Crystals of two elements: minimum direct gaps

Calculated with PBEsol0 in the unnamed code: minimum direct gaps for 16 crystals of two elements. Relaxation of the structures was done earlier, with PBEsol. Mean atomic mass is taken from the formula alone.

| crystal | structure | minimum direct gap (eV) | mean atomic mass (u) |
|---|---|---|---|
| Si7Ge3 | Imm2 | 1.58 | 41 |
| SnC | zinc blende | 2.21 | 65 |
| Mg3Sb2 | P-3m1 | 2.36 | 63 |
| CdS | zinc blende | 2.68 | 72 |
| TlI | rock salt | 2.98 | 166 |
| TlBr | rock salt | 3.12 | 142 |
| TlCl | rock salt | 3.46 | 120 |
| Ta2O5 | I4/mmm | 3.78 | 63 |
| TiO2 | fluorite | 4.06 | 27 |
| TiO2 | rutile | 4.12 | 27 |
| TiO2 | P2_1/c | 4.58 | 27 |
| TiO2 | I4_1/amd | 4.69 | 27 |
| TiO2 | P4_2/nmc | 4.76 | 27 |
| Ta2O5 | Cmmm | 4.87 | 63 |
| TiO2 | Pbcn | 5.00 | 27 |
| SiC | zinc blende | 6.39 | 20 |

On the whole, mean atomic mass runs against minimum direct gap: the larger the minimum direct gap, the lower the mean atomic mass, with exceptions. Compare TlCl and Si7Ge3. TlCl has a larger minimum direct gap (3.46 eV vs 1.58 eV), but its mean atomic mass is higher: 120 u vs 41 u.

The minimum direct gap of SiC, 6.39 eV, is the largest in the table. That of Si7Ge3, 1.58 eV, is the smallest. The 8 crystals that contain oxygen have a mean minimum direct gap of 4.48 eV, the rest 3.10 eV. TlCl 3.46 eV, TlBr 3.12 eV, TlI 2.98 eV: going down the group, minimum direct gap decreases each time.